### Computed density of states near the Fermi level and work function of films that contain gold

The following table covers 9 films that contain gold. It shows their calculated density of states near the Fermi level and work function, obtained with rev-vdW-DF2 in CP2K. The crystal structures were relaxed beforehand with PBEsol, a different method from the one used for these values.

```json
[
  {"crystal": "CuAuSn2(010)", "crystal structure": "Pnnm", "film": "10.9 Å", "DOS within 0.2 eV of the Fermi level (states/eV per atom)": 0.428, "work function (eV)": 4.520},
  {"crystal": "Al2Au5(311)", "crystal structure": "–", "film": "9 Å, Al at the surface", "DOS within 0.2 eV of the Fermi level (states/eV per atom)": 0.369, "work function (eV)": 4.812},
  {"crystal": "AgAu2Sn(11-20)", "crystal structure": "P-6m2", "film": "4.2 Å", "DOS within 0.2 eV of the Fermi level (states/eV per atom)": 0.427, "work function (eV)": 4.641},
  {"crystal": "InAu3BiSb(100)", "crystal structure": "P2_1/m", "film": "14.8 Å", "DOS within 0.2 eV of the Fermi level (states/eV per atom)": 0.401, "work function (eV)": 4.372},
  {"crystal": "LiAuSn2(10-10)", "crystal structure": "P-3m1", "film": "3.8 Å", "DOS within 0.2 eV of the Fermi level (states/eV per atom)": 0.447, "work function (eV)": 4.318},
  {"crystal": "Au5Pt2(311)", "crystal structure": "–", "film": "9 Å, Pt at the surface", "DOS within 0.2 eV of the Fermi level (states/eV per atom)": 0.578, "work function (eV)": 5.701},
  {"crystal": "CuAu3(110)", "crystal structure": "P4/mmm", "film": "8.1 Å", "DOS within 0.2 eV of the Fermi level (states/eV per atom)": 0.317, "work function (eV)": 5.328},
  {"crystal": "Ag2Au5(311)", "crystal structure": "–", "film": "9 Å, Ag at the surface", "DOS within 0.2 eV of the Fermi level (states/eV per atom)": 0.320, "work function (eV)": 4.697},
  {"crystal": "ZnAu(10-10)", "crystal structure": "NiAs type", "film": "3.4 Å", "DOS within 0.2 eV of the Fermi level (states/eV per atom)": 0.361, "work function (eV)": 4.474}
]
```

Put the work function column next to the density of states near the Fermi level column and no pattern appears. In this set there is no clear link between them. Au5Pt2(311) has the highest density of states near the Fermi level in the table, 0.578 states/eV per atom. At the other end, CuAu3(110) has the lowest density of states near the Fermi level, 0.317 states/eV per atom.